### Results for nitrogen-doped crystals that contain oxygen: maximum gap near the Fermi level and maximum atomic spin moment

The table below gives the maximum gap near the Fermi level and maximum atomic spin moment of 12 nitrogen-doped crystals that contain oxygen, as calculated with HSE06 in the unnamed code.

```
crystal	crystal structure	defect	max. gap near the Fermi level (eV)	max. spin moment of an atom (μB)
AuO	P2_1/c	N-doped, cell of 32 atoms	1.0	0.66
SrRuTeO6	P312	N-doped, cell of 27 atoms	1.7	1.33
Ba2LaRuO6	P-1	N-doped, cell of 40 atoms	1.8	1.88
InAgSe2O8	C2/m	N-doped, cell of 48 atoms	1.9	0.49
Ba2LaTaO6	R-3	N-doped, cell of 30 atoms	2.0	0.70
Ca2PtO4	Pbam	N-doped, cell of 28 atoms	2.2	0.62
CrIn2TeO8	Cmmm	N-doped, cell of 24 atoms	2.2	1.87
Na3InP2O8	C2/m	N-doped, cell of 42 atoms	2.8	0.57
CaV2O5	Pmmn	N-doped, cell of 32 atoms	2.9	0.78
La2MgHfO6	P2_1/c	N-doped, cell of 40 atoms	3.1	0.71
MgVO3	Cmcm	N-doped, cell of 40 atoms	3.2	0.78
BaGeB2O6	R-3	N-doped, cell of 40 atoms	3.4	0.51
```

In this table, the maximum gap near the Fermi level does not follow the maximum atomic spin moment in any clear way.